### Table of work function and density of states near the Fermi level for films with (010) faces

The table lists the work function and density of states near the Fermi level of 8 films with (010) faces, calculated with PBEsol in SIESTA 5.4.2. The geometries used here were taken from earlier relaxations with LDA.

\begin{tabular}{lrrrr}
\hline
crystal & crystal structure & film & work function (eV) & DOS within 0.2 eV of the Fermi level (states/eV per atom) \\
\hline
InSb(010) & Pmmn & 8.8 Å & 4.40 & 0.4 \\
LiMg2Sn(010) & Cm & 6.7 Å & 3.81 & 0.3 \\
ZrAs2(010) & Pnma & 5.5 Å & 4.34 & 0.5 \\
ZrTiSi4(010) & Pmmn & 5.4 Å & 4.25 & 0.5 \\
CaHfPt2(010) & Amm2 & 8.5 Å & 3.14 & 0.6 \\
Ni2SiGe(010) & Pmc2\_1 & 16.8 Å & 4.19 & 0.4 \\
Fe3CoNiPd(010) & Amm2 & 3.6 Å & 4.52 & 1.1 \\
Ti2CoCu(010) & P2\_1/m & 9.0 Å & 3.20 & 1.0 \\
\hline
\end{tabular}

The data gave no indication that the density of states near the Fermi level and the work function were related. Among these crystals, the work function reached its maximum of 4.52 eV for Fe3CoNiPd(010) and its minimum of 3.14 eV for CaHfPt2(010).